Computed minimum direct gaps for a set of crystals that contain gallium

Here we compare 9 crystals that contain gallium in terms of their minimum direct gaps. The values were computed with LDA, using FLEUR. These calculations start from structures previously relaxed with PBE+D3(BJ). It should be kept in mind that the mean atomic mass follows from the formula alone and is not a computed result.

\begin{tabular}{lrrr}
\hline
crystal & structure & minimum direct gap (eV) & mean atomic mass (u) \\
\hline
GaInSe2 & P6\_3mc & 0.20 & 85.6 \\
Ga2In2Se3S & P3m1 & 0.25 & 79.8 \\
GaS & P6\_3mc & 1.30 & 50.9 \\
GaN & P6\_3mc & 1.28 & 41.9 \\
GaBAsN & P-6m2 & 0.78 & 42.4 \\
GaN & zinc blende & 1.68 & 41.9 \\
Ga4SeS3 & P3m1 & 1.15 & 56.8 \\
GaInSeS & P-3m1 & 0.42 & 73.9 \\
GaN & wurtzite & 1.85 & 41.9 \\
\hline
\end{tabular}

As a rule, crystals with a higher mean atomic mass tend to have a smaller minimum direct gap, though the tendency is not strict. The tendency breaks down for GaS and GaN (P6_3mc): GaS has the higher mean atomic mass of the two (50.9 u against 41.9 u), yet its minimum direct gap (1.30 eV) is larger than that of GaN (P6_3mc) (1.28 eV).

GaBAsN and GaN (zinc blende) have almost equal mean atomic mass, 42.4 u and 41.9 u, yet their minimum direct gap is quite different: 0.78 eV for the first and 1.68 eV for the second. If we separate out the 3 crystals that contain indium, their mean minimum direct gap comes to 0.29 eV, while the rest average 1.34 eV.